For 11 crystals of space group P2/m, the mean nearest-neighbour distances were calculated with SevenNet-l3i5, using SevenNet 0.13.0, and are collected in the table below. The mean atomic mass in the table is fixed by the formula of each crystal, so no calculation is needed for it.

\begin{tabular}{lrr}
\hline
crystal & mean atomic mass (u) & mean nearest-neighbour distance (Å) \\
\hline
CrNiPdPt & 103.05 & 2.6383 \\
Ge5Sn & 80.31 & 2.5226 \\
Al6CoCu4Rh & 48.16 & 2.4890 \\
Gd4SeSO4 & 80.40 & 2.4388 \\
Ge5C & 62.53 & 2.1811 \\
Zn4GaCuO6 & 40.90 & 2.0267 \\
Hf2TaVO8 & 59.74 & 1.9998 \\
MgZnSi2N4 & 25.24 & 1.9934 \\
Ti3NbO8 & 30.37 & 1.9891 \\
Nb2O5 & 37.97 & 1.9604 \\
VZn4AlO8 & 33.39 & 1.9112 \\
\hline
\end{tabular}

The mean atomic mass mostly follows the mean nearest-neighbour distance: crystals with a larger mean nearest-neighbour distance generally show a higher mean atomic mass. An exception can be seen in Al6CoCu4Rh and Ge5C. With a mean nearest-neighbour distance of 2.4890 Å against 2.1811 Å, Al6CoCu4Rh has the larger mean nearest-neighbour distance, and still its mean atomic mass is lower: 48.16 u against 62.53 u for Ge5C. The comparison of MgZnSi2N4 with Nb2O5 shows the same kind of departure. Although MgZnSi2N4 has a larger mean nearest-neighbour distance than Nb2O5 (1.9934 Å versus 1.9604 Å), its mean atomic mass is lower, 25.24 u as opposed to 37.97 u. Of the crystals in the table, CrNiPdPt has the largest mean nearest-neighbour distance (2.6383 Å) and VZn4AlO8 has the smallest mean nearest-neighbour distance (1.9112 Å).